The table below lists the effective electron mass, effective hole mass and density of 10 crystals of space group P3m1 that contain selenium. All values were calculated with PBE+D3(BJ) in GPAW.

```
crystal         electron mass (mₑ)  hole mass (mₑ)  density (g/cm³)
Mo4Te3Se5                      0.6             1.2            7.591
Mo2SeS3                        0.6             0.8            5.700
Al3Ga5Te2Se3S3                 0.5             0.3            4.284
W2Se3S                         0.5             0.8            9.188
WMoTe2Se2                      0.5             1.0            8.790
Hf2Sn2SeS7                     0.4             0.5            5.531
Sn5Se2S8                       0.4             0.6            4.847
AlGaTeSe                       0.1             0.2            4.612
GaIn3Se3S                      0.1             0.2            5.203
GaIn3Se4                       0.1             0.1            5.409
```

Broadly speaking, the effective hole mass increases with the density in this set, so that a higher density generally means a larger effective hole mass. The tendency does not hold for every pair. Compare GaIn3Se4 and Al3Ga5Te2Se3S3: GaIn3Se4 has the higher density (5.409 g/cm³ against 4.284 g/cm³), while its effective hole mass is smaller (0.1 mₑ against 0.3 mₑ). Of the crystals in the table, W2Se3S has the highest density, 9.188 g/cm³, and Al3Ga5Te2Se3S3 has the lowest, 4.284 g/cm³. If we separate the 4 crystals that contain gallium from the rest, we find an average density of 4.877 g/cm³ for this group and 6.941 g/cm³ for the remaining crystals.